I calculated minimum direct gaps for 16 crystals that contain oxygen with PBE0, using VASP. The results are collected in the table below. All structures used here had first been relaxed with PBEsol. The mean atomic mass is not a result of the calculations. It follows directly from the formula.

```
crystal        structure  minimum direct gap (eV)  mean atomic mass (u)
HfSnPb2O6           P4mm                     4.46                  80.8
CeO2            fluorite                     4.51                  57.4
Hf3TiO8            P-43m                     5.94                  59.3
Ca2As2O7            C2/m                     6.13                  31.1
Nb2SnPb3O9         P-3m1                     3.06                  71.3
GeO2              P3_121                     6.14                  34.9
SiGe3O8             Cmmm                     5.00                  31.2
Ca2TiSnO6          Fm-3m                     5.67                  34.3
P2O3                Pccn                     4.27                  22.0
V2O5                Pbam                     3.18                  26.0
Sr2TaBiO6            R-3                     4.19                  66.1
Ba3Y2O5F2         I4/mmm                     6.05                  59.0
TiO2                Pbca                     4.59                  26.6
VInO4           I4_1/amd                     4.93                  38.3
TiO2            P4_2/nmc                     4.78                  26.6
Li2O        antifluorite                     7.84                  10.0
```

I see no clear relation between the minimum direct gap and the mean atomic mass in this table. Of all the crystals, Li2O has the largest minimum direct gap, at 7.84 eV, and Nb2SnPb3O9 has the smallest, at 3.06 eV. With minimum direct gaps of 4.51 eV and 4.59 eV, CeO2 and TiO2 (Pbca) are nearly alike in this respect, but not in mean atomic mass, which is 57.4 u and 26.6 u.